PBEsol calculations in the unnamed plane-wave code supply the elastic constant C33, Poisson's ratio and elastic constant C13 for the 6 crystals of space group R-3m of this table.

```
crystal   C33 (GPa)  Poisson's ratio  C13 (GPa)
ZnBe6Ni         328            0.261         39
InAgO2          318            0.382         90
AmRbO2F2         63            0.293         28
KLuTe2           51            0.241         19
KDyTe2           45            0.268         19
KGdTe2           45            0.251         19
```

- A higher elastic constant C13 mostly goes with a higher Poisson's ratio.
- One exception is ZnBe6Ni. It has a higher elastic constant C13 than AmRbO2F2, 39 GPa against 28 GPa, but a lower Poisson's ratio, 0.261 against 0.293.
- Of the crystals listed, InAgO2 has the highest Poisson's ratio, at 0.382, and KLuTe2 the lowest, at 0.241.